# Computed density of states near the Fermi level, work function, surface energy and mean nearest-neighbour distance for films with (0001) faces

The following table gives the density of states near the Fermi level, work function, surface energy and mean nearest-neighbour distance for 8 films with (0001) faces. Every entry is the result of an r2SCAN calculation performed with VASP 6.6.1.

\begin{tabular}{lrrrrrr}
\hline
crystal & crystal structure & film & DOS within 0.2 eV of the Fermi level (states/eV per atom) & work function (eV) & surface energy (J/m²) & mean nearest-neighbour distance (Å) \\
\hline
Sb(0001) & R-3m & 7.4 Å & 0.1 & 4.329 & 0.156 & 2.930 \\
La(0001) & hcp & 14.9 Å & 2.3 & 3.191 & 0.801 & 3.685 \\
Al4CoIr2(0001) & R-3m & 19.9 Å & 0.5 & 4.547 & 1.632 & 2.491 \\
Zr3Al(0001) & P6\_3/mmc & 10.0 Å & 1.4 & 4.037 & 1.813 & 2.981 \\
TaGe2(0001) & P6\_222 & 6.7 Å & 0.8 & 4.396 & 1.931 & 2.626 \\
Zr(0001) & P6/mmm & 11.4 Å & 1.0 & 3.223 & 2.174 & 2.990 \\
Ti(0001) & hcp & 11.6 Å & 1.4 & 4.610 & 2.193 & 2.776 \\
NbSi2(0001) & P6\_222 & 4.4 Å & 0.5 & 4.334 & 2.236 & 2.570 \\
\hline
\end{tabular}

Of the crystals in the table, Ti(0001) has the largest work function, 4.610 eV, and La(0001) the smallest, 3.191 eV. There is a tendency, though not a strict one, for the mean nearest-neighbour distance to decrease as the work function increases. Consider Ti(0001) and NbSi2(0001). The work function is 4.610 eV for Ti(0001) and 4.334 eV for NbSi2(0001), so Ti(0001) has the larger work function. Its mean nearest-neighbour distance, however, is larger: 2.776 Å, as against 2.570 Å.